The 13 crystals of four elements in the table below are compared by their band gaps, which were computed with PySCF 2.15.1 at the PBEsol level. These calculations start from crystal structures which had been relaxed with HSE06 beforehand. While the other values come from the calculations, the mean atomic mass is fixed by the formula of each crystal.

```
crystal,mean atomic mass (u),band gap (eV)
GaInAsP (Pmm2),72.6,0.2
GaBAsP (Pmm2),46.6,0.0
RhIrSb2Se2 (P2_1),116.1,0.8
SrTaNO2 (P4mm),62.9,1.3
LaLuAl2O6 (P4/mmm),46.4,3.0
La2TaNbS8 (C2),67.3,0.5
B8SbAsP6 (Amm2),29.3,1.0
Rh3IrSb4Se4 (R3),108.7,0.7
CaTaNO2 (P4mm),53.4,1.9
ScAlIn2N4 (Cmmm),44.7,1.0
RhIr3Sb4Se4 (R3),123.5,1.0
AlGaAsP (Pmm2),50.7,1.2
YAlIn2N4 (Cmmm),50.2,0.4
```

The band gap does not follow the mean atomic mass in any obvious pattern across this set of crystals. The two ends of the range of band gap are LaLuAl2O6, with the largest band gap of 3.0 eV, and GaBAsP, with the smallest band gap of 0.0 eV.

Compared with measurements, band gaps obtained with PBEsol are generally too small.